Crystals of space group P-4m2: net spin moment per atom, volume per atom and density

For 10 crystals of space group P-4m2, the table gives the net spin moment per atom, volume per atom and density obtained from PBEsol calculations in VASP. From the formula alone follows the mean atomic mass, which is therefore not a calculated quantity.

```
crystal      net moment per atom (μB)  volume per atom (Å³)  mean atomic mass (u)  density (g/cm³)
La2MnSb4                          0.0                  27.6                 117.1            7.040
V2AgSb3                           0.3                  19.1                  95.8            8.336
ZnCoTe2                           0.0                  25.5                  94.9            6.186
Fe3Ni3Pt2                         1.4                  12.1                  91.7           12.628
Ce2FeRuSi2                        0.1                  18.3                  82.2            7.441
VCoNi3Pd3                         0.4                  12.3                  75.7           10.209
Hf2CoNi3Si4                       0.0                  13.2                  70.4            8.890
TiCo8Mo3                          0.3                  11.6                  67.3            9.605
TiFe2Co2Ni7                       0.9                  10.8                  57.4            8.819
Li2CrSe2                          0.8                  20.4                  44.8            3.639
```

Taken over the whole table, a lower density is mostly found together with a larger volume per atom. The tendency does not hold for VCoNi3Pd3 and TiFe2Co2Ni7. Of the two, VCoNi3Pd3 has the larger volume per atom (12.3 Å³ against 10.8 Å³), while its density is higher: 10.209 g/cm³ against 8.819 g/cm³. For VCoNi3Pd3, the mean atomic mass is 75.7 u, while for TiFe2Co2Ni7 it is 57.4 u. That difference makes VCoNi3Pd3 the denser of the two despite its larger volume per atom. A further case runs counter to this pattern. Of the two, La2MnSb4 has the larger volume per atom (27.6 Å³, against 20.4 Å³ for Li2CrSe2), and still its density is higher, with 7.040 g/cm³ compared with 3.639 g/cm³. Although La2MnSb4 has the larger volume per atom, it is the denser of the two because its atoms are heavier on average, at 117.1 u against 44.8 u for Li2CrSe2. On average, the volume per atom is 12.1 Å³ for the 4 crystals that contain nickel and 20.4 Å³ for the rest. At 27.6 Å³, the volume per atom of La2MnSb4 is the largest in the set. That of TiFe2Co2Ni7, 10.8 Å³, is the smallest.